We report calculated change in volume per atom and distance to the site's neighbours for 14 point defects in crystals that contain lithium. Calculations used PET-OMat-S in UPET 0.3.1.

| crystal | crystal structure | defect | change in volume (%) | mean distance to neighbours (Å) |
|---|---|---|---|---|
| NaLiCl2O8 | Amm2 | S-doped, cell of 24 atoms | 2.86 | 1.481 |
| LiAlH4 | P-43m | Co-doped, cell of 48 atoms | -0.77 | 1.580 |
| LiIO3 | P6_3 | Si-doped, cell of 30 atoms | -2.00 | 1.587 |
| Li2ZrWO6 | R3 | Ta-doped, cell of 40 atoms | 1.32 | 2.000 |
| LiAsO3 | R-3 | 12.5% Sn | 3.65 | 2.074 |
| CsLiMoO4 | F-43m | Pb-doped, cell of 28 atoms | 14.91 | 2.361 |
| KLiSe | P4/nmm | Zn-doped, cell of 48 atoms | 0.49 | 2.564 |
| Li4HgP2 | R-3m | Zn-doped, cell of 28 atoms | -1.44 | 2.579 |
| LiGaSe2 | Pna2_1 | Br-doped, cell of 32 atoms | 1.26 | 2.704 |
| Li4SeS | R-3m | Bi-doped, cell of 24 atoms | 7.18 | 2.746 |
| KLiTe | P4/nmm | 25% Co, +1.5% biaxial strain in the (001) plane | -1.60 | 2.765 |
| LiMg7 | P-6m2 | Si-doped, cell of 32 atoms | -1.50 | 3.124 |
| LiInTe2 | I-42d | Pb-doped, cell of 32 atoms | 3.57 | 3.136 |
| K2LiAgS2 | P-4m2 | Rb-doped, cell of 24 atoms | 1.22 | 3.361 |

Within this table, distance to the site's neighbours does not follow change in volume per atom in any evident way. The largest change in volume per atom is found for Pb-doped CsLiMoO4, the smallest change in volume per atom for Si-doped LiIO3.